### Results for the outward shift of the neighbours and gap between filled and empty levels of platinum vacancies

Using the unnamed code and PBEsol, we determined the outward shift of the neighbours and gap between filled and empty levels of 8 platinum vacancies. The table summarizes these results.

| crystal | crystal structure | defect | mean outward shift of neighbours (Å) | gap between filled and empty levels (eV) |
|---|---|---|---|---|
| Cs2PtCl6 | Fm-3m | Pt vacancy, cell of 35 atoms | −0.065 | 0.70 |
| PtSe2 | – | Pt vacancy, sheet, cell of 35 atoms | −0.107 | 0.46 |
| Ti2InPt2Sb | I-42d | Pt vacancy, cell of 23 atoms | −0.108 | 0.37 |
| YPtSb | half-Heusler | Pt vacancy, cell of 23 atoms | −0.066 | 0.21 |
| PtSnSe4 | – | Pt vacancy, sheet, cell of 35 atoms | 0.053 | 0.00 |
| LaPtBi | half-Heusler | Pt vacancy, cell of 23 atoms | −0.035 | 0.00 |
| Pt3Se4S2 | C2/m | Pt vacancy (site 1 of 2), cell of 26 atoms | 0.132 | 0.00 |
| PtS | P4_2/mmc | Pt vacancy, −0.75% biaxial strain in the (001) plane, cell of 31 atoms | −0.021 | 0.00 |

The outward shift of the neighbours tended to fall as the gap between filled and empty levels rose. Against this tendency, the gap between filled and empty levels of the Pt vacancy in Cs2PtCl6 (0.70 eV) exceeded that of the Pt vacancy in Ti2InPt2Sb (0.37 eV), while the outward shift of the neighbours of the Pt vacancy in Cs2PtCl6, at −0.065 Å, was larger than that of the Pt vacancy in Ti2InPt2Sb, at −0.108 Å.